## The band gaps of crystals of space group R-3m

For 7 crystals of space group R-3m, the band gaps were calculated with r2SCAN+D4, using VASP 6.6.1. The results are collected in the table that follows. The crystal structures used here had previously been relaxed with PBE. Unlike the other columns, the mean atomic mass was not calculated but derived from each formula.

| crystal | mean atomic mass (u) | band gap (eV) |
|---|---|---|
| K3Au3Sb2 | 119 | 1.320 |
| InAlSb2 | 96 | 0.000 |
| AlInBi2 | 140 | 0.000 |
| K2NaAu3Sb2 | 117 | 1.164 |
| Cd5Se2S3 | 82 | 0.218 |
| Ca2N | 31 | 0.000 |
| MgZnO2 | 30 | 3.088 |

The band gap does not appear to follow the mean atomic mass in any recognisable way here.